Calculated formation energy and volume per atom for crystals of space group P4/mmm that contain oxygen

I ran 10 crystals of space group P4/mmm that contain oxygen through MACE at the MACE-MPA-0 level. The table gives their formation energy and volume per atom. I didn't calculate the mean atomic mass. It's taken from the formula of each crystal.

```
crystal      mean atomic mass (u)  formation energy (eV/atom)  volume per atom (Å³)
La2Ti2TeO5                   58.1                      -2.668                 16.05
BaCa2Ru3O9                   44.3                      -1.823                 12.58
Sr2TlAgO4                    68.9                      -1.553                 19.71
La2Ti2SO5                    48.6                      -3.000                 13.95
La2AlBiO6                    61.0                      -2.525                 14.20
CsLaNb2O7                    51.8                      -2.932                 16.25
NaAgO                        49.0                      -0.654                 15.31
LuTiAl2O6                    37.3                      -2.840                  9.75
Ba4Zr3HfO12                  59.7                      -3.417                 15.28
La2Ti2SeO5                   53.3                      -2.892                 14.75
```

Mean atomic mass and volume per atom tend to go together. Where the mean atomic mass is higher, the volume per atom is usually larger too. Compare La2AlBiO6 with CsLaNb2O7. La2AlBiO6 has a higher mean atomic mass (61.0 u against 51.8 u). Its volume per atom, though, is smaller: 14.20 Å³ against 16.25 Å³. La2Ti2SeO5 does not follow the tendency either, compared with NaAgO. Its mean atomic mass is higher, at 53.3 u against 49.0 u. Its volume per atom is smaller, though, at 14.75 Å³ against 15.31 Å³.